**Calculated substitution energy and density of states near the Fermi level for point defects in crystals that contain nitrogen**

The following table contains calculated values: the substitution energy and density of states near the Fermi level of 7 point defects in crystals that contain nitrogen, obtained with PBEsol in VASP.

```
crystal	crystal structure	defect	substitution energy (eV)	DOS within 0.4 eV of the Fermi level (states/eV per atom)
WN	WC type	S-doped, cell of 36 atoms	2.03	0.51
Hf4N3	R3m	Ti-doped, cell of 28 atoms	0.00	0.43
Hf2Ti2NbN5	R3m	W-doped, cell of 40 atoms	2.27	0.38
Re2N	P6_3/mmc	C-doped, cell of 24 atoms	-0.10	0.36
TaMoN2	P-3m1	Mn-doped, cell of 36 atoms	0.78	0.36
Zr5HfN6	P2/m	O-doped, cell of 24 atoms	-1.30	0.32
ZrTiCN	R3m	F-doped, cell of 28 atoms	-0.76	0.30
```

As the density of states near the Fermi level increases, the substitution energy mostly increases too. Compare S-doped WN with W-doped Hf2Ti2NbN5. The density of states near the Fermi level is higher for S-doped WN (0.51 states/eV per atom, against 0.38 states/eV per atom), while the substitution energy of S-doped WN is lower (2.03 eV, against 2.27 eV). Here the defects are neutral, and the energies are for atoms exchanged with the pure elements.